For 13 crystals of space group P4/mmm that contain oxygen we calculated the net spin moments per atom with PBE, using GPAW. The results are collected in the table below. Structural relaxation was done separately, with PBEsol, ahead of the calculations reported here. The mean atomic mass follows from the formula, so it does not depend on the method used.

| crystal | net moment per atom (μB) | mean atomic mass (u) |
|---|---|---|
| TaRuPb2O6 | 0.07 | 79 |
| TiNbPb2O6 | 0.00 | 65 |
| Sr2IrSnO6 | 0.04 | 58 |
| Ba2NbRuO6 | 0.11 | 56 |
| Sr2TaRuO6 | 0.08 | 55 |
| La2GaRuO6 | 0.07 | 54 |
| Ba2TiRuO6 | 0.05 | 52 |
| La2AlRuO6 | 0.00 | 50 |
| Ba2TiMnO6 | 0.30 | 47 |
| CdCoO3 | 0.47 | 44 |
| Sr2TiMnO6 | 0.30 | 37 |
| Ca2NiCuO6 | 0.11 | 30 |
| Ca2TiMnO6 | 0.30 | 28 |

The table shows an inverse tendency between net spin moment per atom and mean atomic mass. A larger net spin moment per atom mostly comes with a lower mean atomic mass. TaRuPb2O6 and La2AlRuO6 go against this tendency. The net spin moment per atom of TaRuPb2O6 (0.07 μB) is larger than that of La2AlRuO6 (0.00 μB), yet its mean atomic mass (79 u) is higher than the mean atomic mass of La2AlRuO6 (50 u).